## Crystals of space group Cm: shear modulus, Debye temperature and Poisson's ratio

The table lists the shear modulus, Debye temperature and Poisson's ratio of 10 crystals of space group Cm, all calculated with MACE-MPA-0 in MACE 0.3.16.

| crystal | shear modulus (GPa) | elastic Debye temperature (K) | Poisson's ratio |
|---|---|---|---|
| Zr2Sn2SeS7 | 20.8 | 257 | 0.261 |
| Ta2Nb2AsP3 | 117.8 | 468 | 0.262 |
| Li3AlGa2O6 | 41.0 | 506 | 0.291 |
| Sc3AlO6 | 54.7 | 573 | 0.322 |
| Cu4SiSnTe6 | 18.5 | 197 | 0.324 |
| MnCoPd2 | 53.5 | 326 | 0.327 |
| In6Sb3As2P | 16.2 | 178 | 0.328 |
| Mg3Zn2HgO6 | 33.4 | 357 | 0.356 |
| Mg3ZnCd2O6 | 31.3 | 364 | 0.357 |
| Zn3CuO4 | 30.5 | 344 | 0.386 |

The shear modulus ranges from 16.2 GPa for In6Sb3As2P to 117.8 GPa for Ta2Nb2AsP3. The shear modulus and the Debye temperature mostly go up together in this table. Compare MnCoPd2 and Mg3ZnCd2O6. The shear modulus of MnCoPd2 is higher, 53.5 GPa against 31.3 GPa, but its Debye temperature is lower: 326 K against 364 K.